The table collects PET-OMAD-S results from UPET for the volume per atom and formation energy of 16 crystals of space group R32.

```
crystal    volume per atom (Å³)  formation energy (eV/atom)
TaV2N3                      9.2                      −1.366
VW2N3                       9.6                      −0.744
Ta2NbN3                    10.6                      −1.358
Mo3PC2                     11.6                      −0.193
Nb3V3As2                   14.7                      −0.385
Nb3Al2W3                   16.1                      −0.102
CuAu5                      16.2                       0.004
Zr3Mo3Si2                  16.6                      −0.358
Ta3Nb3Ge2                  16.7                      −0.280
Ta3Nb3Al2                  17.1                      −0.152
Au5Sn                      17.8                      −0.053
Ta3Nb3Pb2                  18.7                       0.160
Zr5Be                      20.3                       0.064
Mg5Ag                      20.4                      −0.060
Mg5In                      22.2                      −0.056
Sr5Mg                      46.0                       0.045
```

Sr5Mg has the largest volume per atom in the table (46.0 Å³), and TaV2N3 has the smallest volume per atom (9.2 Å³). A higher formation energy largely goes together with a larger volume per atom, though not for every pair of crystals. The tendency does not hold for Nb3Al2W3 and Ta3Nb3Ge2. With a formation energy of −0.102 eV/atom, Nb3Al2W3 exceeds Ta3Nb3Ge2 (−0.280 eV/atom) in this respect, but its volume per atom of 16.1 Å³ is smaller than that of Ta3Nb3Ge2, which is 16.7 Å³. Another exception involves CuAu5 and Ta3Nb3Al2. The formation energy of CuAu5 is higher, at 0.004 eV/atom compared with −0.152 eV/atom, but its volume per atom of 16.2 Å³ is smaller than the 17.1 Å³ of Ta3Nb3Al2. The 3 crystals that contain magnesium have a mean volume per atom of 29.5 Å³, and the others one of 15.0 Å³.